Here we present density of states near the Fermi level, work function and net spin moment per atom for 14 films that contain iron, all calculated with LDA in SIESTA. We used structures previously relaxed at the PBEsol level.

| crystal | crystal structure | film | DOS within 0.2 eV of the Fermi level (states/eV per atom) | work function (eV) | net moment per atom (μB) |
|---|---|---|---|---|---|
| NbFeCoSi(110) | F-43m | 6.2 Å | 0.9 | 4.3 | 0.00 |
| AlFe(110) | CsCl type | 6.2 Å | 1.3 | 4.8 | 0.74 |
| FeB(001) | Pnma | 7.9 Å | 0.7 | 4.9 | 0.79 |
| Fe2Si(001) | I4/mmm | 17.6 Å | 0.9 | 4.6 | 0.88 |
| FeCoB(110) | Fmmm | 7.1 Å | 0.8 | 4.6 | 0.98 |
| FeNi2Pt(110) | Pmmm | 8.4 Å | 1.1 | 5.4 | 1.13 |
| Zr2Fe3Rh5(110) | – | 10 Å, Zr at the surface | 1.1 | 3.8 | 1.14 |
| FeNi3(311) | Cu3Au type | 5.3 Å | 1.2 | 4.5 | 1.23 |
| In2Fe3Rh5(110) | – | 10 Å, In at the surface | 0.8 | 4.5 | 1.28 |
| FeCo2Pd2(100) | C2/m | 10.9 Å | 1.1 | 5.0 | 1.39 |
| MnFe2Ni3(001) | P2/m | 18.2 Å | 1.2 | 5.0 | 1.49 |
| AlFe3(110) | Fm-3m | 8.0 Å | 0.9 | 4.8 | 1.57 |
| FePd(11-20) | R-3m | 9.3 Å | 0.9 | 4.5 | 1.61 |
| FeCo(110) | CsCl type | 9.9 Å | 0.7 | 4.9 | 2.20 |

The net spin moment per atom ranges from 0.00 μB for NbFeCoSi(110) to 2.20 μB for FeCo(110). Across these crystals, the work function gives little guide to the net spin moment per atom.